## Elastic constant C12, elastic constant C44, elastic constant C13 and shear modulus for a set of crystals that contain oxygen

All values in the table below are results of calculations with MACE-MPA-0 in MACE 0.3.16. They give the elastic constant C12, elastic constant C44, elastic constant C13 and shear modulus of 15 crystals that contain oxygen.

<table>
<tr><th>crystal</th><th>structure</th><th>C12 (GPa)</th><th>C44 (GPa)</th><th>C13 (GPa)</th><th>shear modulus (GPa)</th></tr>
<tr><td>MnZnO2</td><td>I4_1/amd</td><td>138.7</td><td>80</td><td>147.52</td><td>57.98</td></tr>
<tr><td>ZrHf2NbO8</td><td>P-42m</td><td>159.4</td><td>18</td><td>143.68</td><td>37.63</td></tr>
<tr><td>HfGeO4</td><td>I-4m2</td><td>93.2</td><td>55</td><td>128.36</td><td>62.72</td></tr>
<tr><td>CdNiO2</td><td>R-3m</td><td>113.8</td><td>79</td><td>123.77</td><td>80.94</td></tr>
<tr><td>Sr3Ti2RuO9</td><td>P-3m1</td><td>111.2</td><td>82</td><td>112.62</td><td>81.43</td></tr>
<tr><td>SrCaVO4</td><td>I4mm</td><td>74.2</td><td>59</td><td>108.89</td><td>54.91</td></tr>
<tr><td>Sr3Hf2NbO9</td><td>P4/mmm</td><td>75.8</td><td>69</td><td>80.77</td><td>88.98</td></tr>
<tr><td>MgZnCd2Sn4O12</td><td>R3</td><td>123.8</td><td>29</td><td>77.43</td><td>45.93</td></tr>
<tr><td>Na2NbSbO6</td><td>P4/mmm</td><td>64.1</td><td>78</td><td>66.16</td><td>101.12</td></tr>
<tr><td>Ti3Ag2P6TeO24</td><td>R3</td><td>46.0</td><td>42</td><td>60.11</td><td>40.06</td></tr>
<tr><td>MgPtO2</td><td>R-3m</td><td>72.6</td><td>47</td><td>51.46</td><td>57.88</td></tr>
<tr><td>BaAl2SnO6</td><td>R3</td><td>112.4</td><td>45</td><td>48.58</td><td>65.35</td></tr>
<tr><td>BaTiAl2O6</td><td>R-3</td><td>78.7</td><td>17</td><td>38.81</td><td>43.25</td></tr>
<tr><td>BaCo2SbAsO8</td><td>R3</td><td>62.1</td><td>24</td><td>32.82</td><td>27.34</td></tr>
<tr><td>RbLiSO4</td><td>P6_3</td><td>26.0</td><td>21</td><td>21.47</td><td>18.53</td></tr>
</table>

A higher elastic constant C44 goes, as a rule, with a higher shear modulus. An exception is MnZnO2 compared with Sr3Hf2NbO9. Although MnZnO2 has the higher elastic constant C44, 80 GPa against 69 GPa, its shear modulus of 57.98 GPa is lower than the 88.98 GPa of Sr3Hf2NbO9.